For this screening we calculated the band gap and density of 18 crystals that contain scandium using PBEsol as implemented in SIESTA, and the results are collected in the table.

```
crystal,structure,band gap (eV),density (g/cm³)
Sc2AlB3N6,P31m,2.3,3.4
Sc4O,Pm-3m,0.0,3.6
Sc4C3N,Pm-3m,0.0,3.9
ScN,WC type,0.0,4.3
KScZr2O6,Amm2,3.4,4.3
Sc3GaO6,R3,4.3,4.5
ScNiO3,P4mm,0.0,4.9
ScB4As5,R3m,0.0,4.9
Ba4ScNbSe8,C2/m,0.0,5.3
LaSc,P4/mmm,0.0,5.3
ScGaCu2O4,Imm2,1.4,5.3
ScInN2,P-6m2,0.3,5.5
ScInSn,half-Heusler,0.0,5.8
Y2ScInN4,P2/m,0.7,6.2
ScGaNi2,Heusler,0.0,7.3
Lu2ScGaO6,P-6m2,2.8,7.4
ScTaO4,P-4m2,2.5,7.7
ScTa,Pmmn,0.0,9.5
```

We see no clear connection between the band gap and the density across these crystals. ScTa stands out with the highest density in the table (9.5 g/cm³), and Sc2AlB3N6 has the lowest density (3.4 g/cm³).